# Results for crystals of space group Imm2: mean nearest-neighbour distance, longitudinal speed of sound and Debye temperature

Calculated values of mean nearest-neighbour distance, longitudinal speed of sound and Debye temperature are given below for 18 crystals of space group Imm2. All calculations were performed with PET-OMAD-S in UPET 0.3.1.

\begin{tabular}{lrrr}
\hline
crystal & mean nearest-neighbour distance (Å) & longitudinal speed of sound (km/s) & elastic Debye temperature (K) \\
\hline
Si4GeSn & 2.4186 & 5.762 & 376 \\
W4SiGe7 & 2.6517 & 5.633 & 462 \\
B3Sb2As & 2.1361 & 5.933 & 464 \\
AlIn6BP6N2 & 2.1562 & 5.312 & 347 \\
AlInBSb3 & 2.5281 & 4.099 & 237 \\
Al4GaIn2As7 & 2.4801 & 4.779 & 302 \\
B3P2N & 1.7140 & 11.604 & 1126 \\
AlGaBSb3 & 2.4885 & 4.451 & 282 \\
Ag5IBrCl3 & 2.7347 & 3.095 & 141 \\
GaIn4N5 & 2.0755 & 5.596 & 394 \\
TaNbBi2 & 2.8442 & 3.699 & 218 \\
Si5Ge7Sn2 & 2.4249 & 5.041 & 331 \\
AlB4Sb3As2 & 2.1801 & 5.711 & 423 \\
GaIn2Sb3 & 2.7081 & 3.618 & 205 \\
AlIn4Sb5 & 2.7576 & 3.563 & 202 \\
AlB4As5 & 2.1122 & 6.777 & 545 \\
Al2GaSb2N & 2.1768 & 4.883 & 324 \\
Zr3Hf & 3.1239 & 4.027 & 239 \\
\hline
\end{tabular}

The highest Debye temperature in the table is found for B3P2N (1126 K), the lowest for Ag5IBrCl3 (141 K). Crystals with a higher longitudinal speed of sound mostly have a higher Debye temperature as well. One exception is given by Si4GeSn and W4SiGe7, with values of longitudinal speed of sound of 5.762 km/s and 5.633 km/s and values of Debye temperature of 376 K and 462 K. Here the crystal with the higher longitudinal speed of sound, Si4GeSn, has the lower Debye temperature. Averaged over the 4 crystals that contain nitrogen, the Debye temperature is 548 K. The remaining crystals average 316 K. Calculations of this kind leave open whether all of these crystals can be made, and some of them exist only on paper.